The numbers in this table are calculated, not measured: band gap, density of states near the Fermi level and volume per atom for 13 crystals that contain oxygen, from PBEsol runs in the unnamed plane-wave code. The mean atomic mass doesn't depend on the calculations at all. It follows from the formula.

\begin{tabular}{lrrrrr}
\hline
crystal & structure & band gap (eV) & DOS within 0.2 eV of the Fermi level (states/eV per atom) & mean atomic mass (u) & volume per atom (Å³) \\
\hline
ZnAl2SiO6 & P4/mmm & 0.00 & 0.1 & 24.3 & 9.566 \\
TiCr3O6 & R3 & 0.00 & 0.4 & 30.0 & 9.521 \\
NbO2 & I4\_1/amd & 0.00 & 0.2 & 41.6 & 11.641 \\
NbO2 & rutile & 0.00 & 0.5 & 41.6 & 11.655 \\
Sr2Cu3O5 & Cmmm & 0.00 & 0.3 & 44.6 & 12.940 \\
La2AlNiO6 & P4/mmm & 0.00 & 0.2 & 45.9 & 10.788 \\
SrRuO3 & Imma & 0.00 & 0.5 & 47.3 & 11.905 \\
Ba2VMnO6 & Pmm2 & 0.00 & 0.2 & 47.7 & 12.066 \\
BaSrIrO4 & I4mm & 0.00 & 0.5 & 68.7 & 14.234 \\
Ba2HfTaO6 & Fm-3m & 0.00 & 0.2 & 73.0 & 13.910 \\
AlIrBi2O6 & P4/mmm & 0.00 & 0.3 & 73.3 & 11.537 \\
Sn2O & CdI2 type & 0.00 & 0.4 & 84.5 & 18.850 \\
CuHgPb2O4 & P4/mmm & 0.00 & 0.1 & 92.8 & 16.264 \\
\hline
\end{tabular}

The volume per atom of Sn2O is largest in the table at 18.850 Å³, while that of TiCr3O6 is smallest at 9.521 Å³. There is a general tendency for a larger volume per atom to come with a higher mean atomic mass.

Not every pair follows it. For Sr2Cu3O5 the volume per atom is 12.940 Å³ and for AlIrBi2O6 it is 11.537 Å³, but the mean atomic mass of Sr2Cu3O5 (44.6 u) is lower than that of AlIrBi2O6 (73.3 u). For NbO2 (rutile) and AlIrBi2O6 the volume per atom is close, 11.655 Å³ against 11.537 Å³. The mean atomic mass is not: 41.6 u against 73.3 u.